### Data set of crystals of space group P4mm: minimum direct gap and effective electron mass

This table lists the minimum direct gap and effective electron mass of 8 crystals of space group P4mm. All values were calculated with r2SCAN in GPAW.

```
crystal    minimum direct gap (eV)  electron mass (mₑ)
NaZr2BiO6                     3.37                1.00
MgZrO3                        3.28                0.46
PbZrO3                        3.05                0.33
CsTlICl                       3.02                0.39
BaCa2AsP                      2.29                0.35
CaHfPb2O6                     2.23                0.28
NaPb2BiO6                     1.14                0.30
Y2ScInN4                      0.85                0.29
```

As a rule, the effective electron mass is larger where the minimum direct gap is larger. This is a tendency, not a strict law. PbZrO3 and CsTlICl are an example where the tendency fails: the minimum direct gap of PbZrO3 is larger (3.05 eV against 3.02 eV), and still its effective electron mass, 0.33 mₑ, is smaller than the 0.39 mₑ found for CsTlICl. The mean minimum direct gap is 3.23 eV among the 3 crystals that contain zirconium and 1.91 eV among the others. NaZr2BiO6 has the largest minimum direct gap in the table, at 3.37 eV. The smallest minimum direct gap belongs to Y2ScInN4, at 0.85 eV.